This memo covers 7 crystals that contain gallium. Their Poisson's ratio, elastic constant C33 and basal-plane lattice thermal conductivity at 300 K come from PBEsol calculations run in the unnamed code and are given in the table that follows.

| crystal | structure | Poisson's ratio | C33 (GPa) | basal-plane lattice thermal conductivity at 300 K (W/(m K)) |
|---|---|---|---|---|
| AlGa4P5 | I-4m2 | 0.2493 | 132.7 | 53.9 |
| Ga3SbAsP | P3m1 | 0.2518 | 136.9 | 20.4 |
| Ga4B2Sb3As3 | P3m1 | 0.2927 | 153.1 | 5.1 |
| AlGa3InSb5 | R3m | 0.2712 | 96.7 | 13.5 |
| AlGa4As2P3 | R3m | 0.2489 | 159.7 | 31.9 |
| GaIn2As2P | I-4m2 | 0.2793 | 92.7 | 23.5 |
| GaIn2Bi3 | I-4m2 | 0.3238 | 51.2 | 3.3 |

The table shows an inverse tendency between basal-plane lattice thermal conductivity at 300 K and Poisson's ratio. A higher basal-plane lattice thermal conductivity at 300 K mostly comes with a lower Poisson's ratio. AlGa4P5 and AlGa4As2P3 go against this tendency. The basal-plane lattice thermal conductivity at 300 K of AlGa4P5 (53.9 W/(m K)) is higher than that of AlGa4As2P3 (31.9 W/(m K)), yet its Poisson's ratio (0.2493) is higher than the Poisson's ratio of AlGa4As2P3 (0.2489). The Poisson's ratio spans a range from 0.2489 for AlGa4As2P3 up to 0.3238 for GaIn2Bi3. For the 4 crystals that contain phosphorus, the mean Poisson's ratio comes to 0.2573. For all others it comes to 0.2959.